## Computed Fermi velocity, elastic constant C33 and Young's modulus across crystals of three elements

For 16 crystals of three elements, the Fermi velocity, elastic constant C33 and Young's modulus were calculated with PBEsol, using the unnamed plane-wave code, and the results are collected in the table.

| crystal | mean Fermi velocity (×10⁵ m/s) | C33 (GPa) | Young's modulus (GPa) |
|---|---|---|---|
| In2SbAs (P-4m2) | 9.59 | 67.36 | 58 |
| Cd2TeSe (R-3m) | 4.89 | 93.02 | 67 |
| In2CuRh (P4/mmm) | 5.71 | 149.96 | 77 |
| NiAu2Sn (P4/mmm) | 5.11 | 176.42 | 69 |
| Cu2AgPt (P4mm) | 8.01 | 180.92 | 137 |
| NiCu2Ag (I4/mmm) | 5.71 | 198.81 | 142 |
| NbAlCu2 (P4/mmm) | 4.91 | 198.91 | 166 |
| TaCo2Ag (P4/mmm) | 4.22 | 316.82 | 282 |
| AlGaRu2 (P4/mmm) | 4.55 | 335.75 | 287 |
| AlCuPt2 (P3m1) | 6.17 | 361.84 | 206 |
| PtRhMo2 (P4mm) | 4.86 | 417.59 | 276 |
| TiNbN (P3m1) | 2.86 | 428.45 | 289 |
| ZrVB2 (P4/mmm) | 6.16 | 449.72 | 283 |
| TiIr2W (P4/mmm) | 4.21 | 456.81 | 330 |
| TaVC2 (P-3m1) | 3.40 | 652.48 | 454 |
| ZrMoN2 (P-3m1) | 3.48 | 713.64 | 477 |

No crystal here exceeds In2SbAs in Fermi velocity, which reaches 9.59 ×10⁵ m/s, and none falls below TiNbN, which comes to 2.86 ×10⁵ m/s. Crystals with a higher Fermi velocity tend to have a lower Young's modulus. The tendency does not hold for AlCuPt2 compared with Cd2TeSe. With 6.17 ×10⁵ m/s its Fermi velocity is higher than the 4.89 ×10⁵ m/s of Cd2TeSe, while its Young's modulus of 206 GPa is higher than 67 GPa. Cd2TeSe and PtRhMo2 sit almost level in Fermi velocity (4.89 ×10⁵ m/s and 4.86 ×10⁵ m/s), while their Young's modulus values, 67 GPa and 276 GPa, are well apart.